## Table of density, shear modulus, effective electron mass and volume per atom for crystals of space group Cm

For 19 crystals of space group Cm, density, shear modulus, effective electron mass and volume per atom were computed using PBE in the unnamed code, and the results are collected below.

```
crystal       density (g/cm³)  shear modulus (GPa)  electron mass (mₑ)  volume per atom (Å³)
Al3InO6                   4.5                   75               0.337                  10.9
Sc2AlInN4                 5.4                  122               0.530                  11.1
Ga2SiGeO7                 4.6                   48               0.317                  11.5
Si2SnC3                   4.7                  132               0.318                  12.3
AlGaInN3                  5.5                   82               0.133                  12.7
YInB2N4                   4.5                   32               0.443                  12.8
In2SiGeO7                 5.2                   50               0.287                  12.9
ScAlGa2In2N6              5.4                   67               0.167                  13.4
ScAlIn2N4                 5.2                   58               0.178                  14.2
AlGaIn4N6                 6.2                   66               0.059                  14.3
ScAlIn4N6                 5.8                   57               0.147                  14.8
Y2GeSnO7                  4.7                   38               0.459                  15.3
YGaIn2N4                  5.9                   45               0.098                  15.5
Ti4SN4O                   2.9                   26               1.012                  17.1
Ga5InP6                   4.1                   46               0.095                  21.8
Al2Ga4As3P3               4.1                   44               0.168                  22.2
GaIn2P3                   4.4                   36               0.062                  24.5
K4Na2Al2As3P              2.6                   15               0.163                  27.4
In4Br3Cl                  4.5                    6               0.271                  33.7
```

Sorting by volume per atom puts the crystals roughly, but not strictly, in order of falling shear modulus. Compare ScAlGa2In2N6 with Ga2SiGeO7. The volume per atom of ScAlGa2In2N6 is 13.4 Å³, that of Ga2SiGeO7 11.5 Å³, and yet the shear modulus of ScAlGa2In2N6 (67 GPa) is higher than that of Ga2SiGeO7 (48 GPa). Between In4Br3Cl (6 GPa) and Si2SnC3 (132 GPa) lies the whole spread of shear modulus in this table.